# Calculated density, lattice parameter a and formation energy across crystals of space group P3m1 that contain carbon

We run VASP 6.6.1 with rev-vdW-DF2 on 10 crystals of space group P3m1 that contain carbon and report their calculated density, lattice parameter a and formation energy in the table.

| crystal | density (g/cm³) | a (Å) | formation energy (eV/atom) |
|---|---|---|---|
| NbSi3C4 | 4.098 | 3.1412 | -0.05 |
| ZrSi7Ge4C4 | 4.277 | 3.0503 | 0.12 |
| Si7Ge4PbC4 | 4.868 | 3.0734 | 0.18 |
| VSi3C4 | 3.547 | 3.0929 | -0.10 |
| SiPb7C8 | 9.339 | 3.2817 | 1.39 |
| GeSn4C3 | 6.369 | 3.7238 | 0.75 |
| Ge2Te5SeC | 6.389 | 4.0029 | 0.45 |
| PbAs2Se5C | 6.424 | 3.8038 | 0.34 |
| GeAs2Se5C | 5.638 | 3.7441 | 0.37 |
| TaSi3C4 | 5.713 | 3.1429 | -0.08 |

The table places SiPb7C8 at the top in density, with 9.339 g/cm³, and VSi3C4 at the bottom, with 3.547 g/cm³. Crystals with a higher formation energy mostly have a higher density as well. An exception is ZrSi7Ge4C4, whose formation energy of 0.12 eV/atom is higher than that of TaSi3C4 (-0.08 eV/atom), while its density, 4.277 g/cm³, is lower than that of TaSi3C4, 5.713 g/cm³. The series VSi3C4 3.547 g/cm³, NbSi3C4 4.098 g/cm³, TaSi3C4 5.713 g/cm³ shows a steady rise in the density as the element changes down its group.

Some of these crystals exist only on paper, and calculations like these do not reveal whether every one of them can be made.